Calculations with PBE, carried out in Quantum ESPRESSO 7.5, provide the densities of states near the Fermi level of the 7 crystals that contain tungsten listed in the table below. Prior to these calculations, the crystal structures were relaxed with rev-vdW-DF2. Whereas the other quantities were calculated, the mean atomic mass is fixed by the chemical formula.

| crystal | structure | mean atomic mass (u) | DOS within 0.2 eV of the Fermi level (states/eV per atom) |
|---|---|---|---|
| TiWP2I2 | P-6m2 | 91.24 | 1.338 |
| WGeO4 | P4/mmm | 53.41 | 0.536 |
| CrWP2I2 | P-6m2 | 91.93 | 0.631 |
| WSn2S6 | P-3m1 | 68.18 | 0.180 |
| WMoP2I2 | P-6m2 | 99.26 | 0.628 |
| WSnSe4 | P-6m2 | 103.07 | 0.320 |
| NbWTe4 | P-6m2 | 131.19 | 0.571 |

There is no evident relation in this table between the mean atomic mass of a crystal and its density of states near the Fermi level. With values of 91.24 u and 91.93 u, TiWP2I2 and CrWP2I2 are nearly alike in mean atomic mass, whereas their density of states near the Fermi level of 1.338 states/eV per atom and 0.631 states/eV per atom sets them clearly apart.